**Table of work function and density of states near the Fermi level for films with (100) faces**

The table below lists the work function and density of states near the Fermi level of 10 films with (100) faces, as calculated with LDA in CP2K. Relaxation of the crystal structures had been carried out beforehand with r2SCAN.

```
crystal	crystal structure	film	work function (eV)	DOS within 0.2 eV of the Fermi level (states/eV per atom)
CoNi2Si6(100)	Immm	7.6 Å	5.09	0.28
MoAs2(100)	C2/m	15.8 Å	4.74	0.52
VNi2(100)	Immm	3.7 Å	4.71	1.56
V3B2(100)	P4/mbm	8.5 Å	4.48	0.71
AlCuAg(100)	Imm2	7.6 Å	4.44	0.25
TiMoC(100)	I-4m2	6.3 Å	4.28	0.79
LaCo2Ge2(100)	I4/mmm	8.0 Å	4.16	0.71
In(100)	I4/mmm	13.4 Å	4.15	0.54
KNi2Se2(100)	I4/mmm	7.7 Å	3.95	1.06
ZrTi2N3(100)	C2/m	6.5 Å	2.93	0.42
```

Across these crystals, the density of states near the Fermi level varied without any evident pattern with respect to the work function. No crystal in the table exceeded CoNi2Si6(100) in work function (5.09 eV), and none fell below ZrTi2N3(100) (2.93 eV).